### Calculated gap between filled and empty levels and maximum atomic spin moment for point defects in crystals that contain silicon

The table below lists the gap between filled and empty levels and maximum atomic spin moment of 9 point defects in crystals that contain silicon, all calculated with PBE0@PBE in GPAW 26.7.0. Before these calculations, the structures had been relaxed with PBEsol.

```
crystal,crystal structure,defect,gap between filled and empty levels (eV),max. spin moment of an atom (μB)
MgSiAs2,I-42d,"Si-on-As antisite, cell of 32 atoms",1.218,0.17
Si2N2O,Cmc2_1,"Sb-doped, cell of 30 atoms",2.332,0.19
Si5GeN8,Pm,"C-doped, cell of 28 atoms",2.579,0.22
SiO2,P4_12_12,"Sb-doped, cell of 24 atoms",2.658,0.19
Si3Ge3N8,Pm,"C-doped, cell of 28 atoms",2.659,0.23
Zr3Si3N8,R3,"C-doped, cell of 28 atoms",2.709,0.22
Si3SnO8,Cmmm,"As-doped, cell of 48 atoms",2.725,0.36
Si3N4,I-43d,"C-doped, cell of 28 atoms",2.970,0.22
SiGeO4,P2_1,"N-doped, cell of 24 atoms",3.848,0.30
```

In most cases, a larger maximum atomic spin moment goes together with a larger gap between filled and empty levels. Compared with C-doped Si3N4, C-doped Si3Ge3N8 has a larger maximum atomic spin moment (0.23 μB vs. 0.22 μB) and still a smaller gap between filled and empty levels (2.659 eV vs. 2.970 eV), contrary to the trend. Of all entries, the Si-on-As antisite in MgSiAs2 has the smallest maximum atomic spin moment at 0.17 μB, whereas As-doped Si3SnO8 reaches 0.36 μB, the largest maximum atomic spin moment listed.